The table lists the work function and density of states near the Fermi level of 11 films with (11-20) faces, all calculated with LDA in VASP. Before these calculations, the structures were relaxed with PBEsol, which is not the method used for the values themselves.

```
crystal         crystal structure    film  work function (eV)  DOS within 0.2 eV of the Fermi level (states/eV per atom)
Ni(11-20)                     hcp   4.9 Å                 4.9                                                      2.122
CoPt(11-20)               WC type   5.4 Å                 5.3                                                      1.577
IrRu(11-20)               WC type   9.5 Å                 5.1                                                      1.377
Ti2C(11-20)                  R-3m   7.6 Å                 3.3                                                      1.065
HfTiC(11-20)                  R3m   6.3 Å                 3.4                                                      1.012
Al3CoCu(11-20)               P3m1   4.0 Å                 4.7                                                      0.784
MoP(11-20)                WC type   6.4 Å                 4.8                                                      0.739
Nb2CN(11-20)                P-3m1  10.5 Å                 4.3                                                      0.562
Ca2N(11-20)                  R-3m   8.9 Å                 2.5                                                      0.340
ScTaC2(11-20)                R-3m   9.5 Å                 4.0                                                      0.304
Li2Si(11-20)                 R-3m   4.3 Å                 3.2                                                      0.278
```

The density of states near the Fermi level and the work function largely go together: a higher density of states near the Fermi level usually comes with a larger work function. One exception is Ti2C(11-20), which has a higher density of states near the Fermi level than MoP(11-20) (1.065 states/eV per atom against 0.739 states/eV per atom) but a smaller work function (3.3 eV against 4.8 eV). The density of states near the Fermi level ranges from 0.278 states/eV per atom for Li2Si(11-20) up to 2.122 states/eV per atom for Ni(11-20).